Computed volume per atom and formation energy of selected crystals that contain molybdenum

For 13 crystals that contain molybdenum, volume per atom and formation energy were computed at the PBE level using VASP and are summarized in the table.

```
crystal	volume per atom (Å³)	formation energy (eV/atom)
Co3Ni3WMo (P-6m2)	11.70	-0.06
Co2RuMo3Si3 (P3m1)	15.07	-0.09
TmNi10Mo2 (Immm)	12.59	-0.16
CoMoSi (P-62m)	12.69	-0.43
VMoSi4 (P2)	13.18	-0.48
Nb2Mo2CN3 (P3m1)	10.66	-0.63
TiMo2N3 (P2/m)	9.99	-0.64
TaMoN2 (C2/m)	10.52	-0.69
Hf3WMo2N6 (P3)	11.64	-1.05
ZrTa2Nb2MoN6 (P-6)	11.78	-1.08
CrMo2TeO12 (I4mm)	14.96	-1.45
Na2TiMoO6 (Pmm2)	12.25	-2.29
SrMoO4 (I4_1/a)	15.20	-2.61
```

Within this table, formation energy does not follow volume per atom in any evident way.